Below are the gap between filled and empty levels and maximum atomic spin moment of 6 point defects in crystals that contain potassium. Every value was computed with PBEsol using GPAW 26.7.0. Before these calculations, all structures had been relaxed using PBE.

```
crystal    crystal structure                       defect  gap between filled and empty levels (eV)  max. spin moment of an atom (μB)
KBe2BO3F2                R32  K vacancy, cell of 35 atoms                                     0.000                               0.1
KAuCl4                P2_1/c   Zn-doped, cell of 24 atoms                                     0.117                               0.1
KFeS2                   C2/c   Se-doped, cell of 32 atoms                                     0.503                               2.7
K2NaCl3                P-3m1   Pb-doped, cell of 24 atoms                                     0.480                               0.2
K2PdBr4               P4/mmm   Se-doped, cell of 28 atoms                                     0.038                               0.3
KNbF6               P4_2/mcm   Sn-doped, cell of 32 atoms                                     0.000                               0.1
```

Crystals with a larger gap between filled and empty levels mostly show a larger maximum atomic spin moment as well, with some exceptions. Comparing Zn-doped KAuCl4 and Se-doped K2PdBr4 shows an exception. The gap between filled and empty levels is larger for Zn-doped KAuCl4 (0.117 eV) than for Se-doped K2PdBr4 (0.038 eV). The maximum atomic spin moment, however, is smaller for Zn-doped KAuCl4 (0.1 μB) than for Se-doped K2PdBr4 (0.3 μB).